## Computed band gap and volume per atom of crystals that contain barium

The data cover 15 crystals that contain barium. Their band gap and volume per atom were computed in Quantum ESPRESSO at the PBEsol level. The mean atomic mass follows directly from the formula of each crystal.

```
crystal      structure  band gap (eV)  mean atomic mass (u)  volume per atom (Å³)
Ba4Si3GeO12         P1          4.171                    45                 16.07
BaSrNiAsO6       F-43m          0.000                    45                 11.58
Ba3TiAl2O8          Cm          2.390                    46                 14.61
BaNiO3          P6_3mc          1.093                    49                 13.04
BaSrLi2P2         Imm2          1.050                    50                 23.19
BaSrScTaO6    P4_2/mmc          3.140                    55                 13.38
BaO2              Pnma          3.467                    56                 16.25
Ba2Ca5            C2/m          0.000                    68                 45.16
BaCdO2          P4/mmm          0.000                    70                 17.30
Ba3Y2S6         I4/mmm          1.566                    71                 29.40
Ba3SiSe          Pm-3m          0.000                   104                 43.88
Ba3AgN        P6_3/mmc          0.000                   107                 32.84
Ba6In2NF         Fm-3m          0.000                   109                 33.27
BaHfIr6Si4      P6/mmm          0.000                   132                 16.24
BaPt         NiAs type          0.000                   166                 29.51
```

A higher mean atomic mass tends to go with a larger volume per atom. The rule does not hold for every pair. BaHfIr6Si4 and Ba2Ca5 go against this tendency. BaHfIr6Si4 has the higher mean atomic mass of the two (132 u against 68 u). Yet its volume per atom is smaller (16.24 Å³ against 45.16 Å³).

The largest value of the volume per atom is 45.16 Å³, for Ba2Ca5. The smallest is 11.58 Å³, for BaSrNiAsO6. The mean volume per atom is 14.60 Å³ for the 7 crystals that contain oxygen. It is 31.69 Å³ for the remaining crystals.